The table lists elastic constant C44, longitudinal speed of sound and Poisson's ratio for 11 crystals of two elements, calculated with PET-MAD-S 1.6+D3(BJ) in UPET.

```
crystal            C44 (GPa)  longitudinal speed of sound (km/s)  Poisson's ratio
ZnO (zinc blende)      65.96                               5.894             0.38
InP (zinc blende)      41.11                               4.713             0.31
InSb (wurtzite)        16.32                               3.559             0.30
SnO2 (Pa-3)           125.90                               7.144             0.28
GaAs (wurtzite)        33.37                               4.751             0.24
TaAs (I4_1md)          88.99                               4.839             0.24
SrTe (rock salt)       16.17                               3.718             0.24
B6Sb (R-3m)           132.55                               9.236             0.18
GeC (P3m1)            129.69                               8.041             0.18
Si3N4 (Fd-3m)         336.39                              12.588             0.16
BN (wurtzite)         319.65                              15.775             0.12
```

Broadly, a crystal with a higher longitudinal speed of sound also has a higher elastic constant C44. Compared with TaAs, ZnO has a higher longitudinal speed of sound (5.894 km/s, 4.839 km/s) and still a lower elastic constant C44 (65.96 GPa, 88.99 GPa). The highest elastic constant C44 belongs to Si3N4 (336.39 GPa), the lowest to SrTe (16.17 GPa).